# Computed work function and density of states near the Fermi level for single layers

The table below lists the calculated work function and density of states near the Fermi level of 14 single layers. All values were obtained with revPBE in GPAW 26.7.0. All structures had previously been relaxed with PBEsol, a different method from the one used for the properties.

| crystal | work function (eV) | DOS within 0.2 eV of the Fermi level (states/eV per atom) |
|---|---|---|
| ReMoS4 | 4.381 | 0.496 |
| HfTe2 | 4.507 | 0.286 |
| WMo3Se12 | 4.687 | 0.416 |
| In2SnTe4 | 4.856 | 0.248 |
| PtMoS4 | 5.070 | 0.732 |
| MoSnSe4 | 5.110 | 0.556 |
| WMo3S12 | 5.118 | 0.350 |
| TiSnSe4 | 5.534 | 0.197 |
| ZrTiVS6 | 5.649 | 0.458 |
| ZrVS4 | 5.684 | 0.491 |
| HfTiVS6 | 5.685 | 0.436 |
| ZrSnSe4 | 5.699 | 0.191 |
| TiVSnS6 | 5.725 | 0.460 |
| TiVPbS6 | 5.866 | 0.252 |

The values of the density of states near the Fermi level span from 0.191 states/eV per atom, found for ZrSnSe4, to 0.732 states/eV per atom, found for PtMoS4. Sorting the crystals by work function brings no visible order to their density of states near the Fermi level. The mean density of states near the Fermi level is 0.510 states/eV per atom among the 5 crystals that contain molybdenum and 0.335 states/eV per atom among the rest.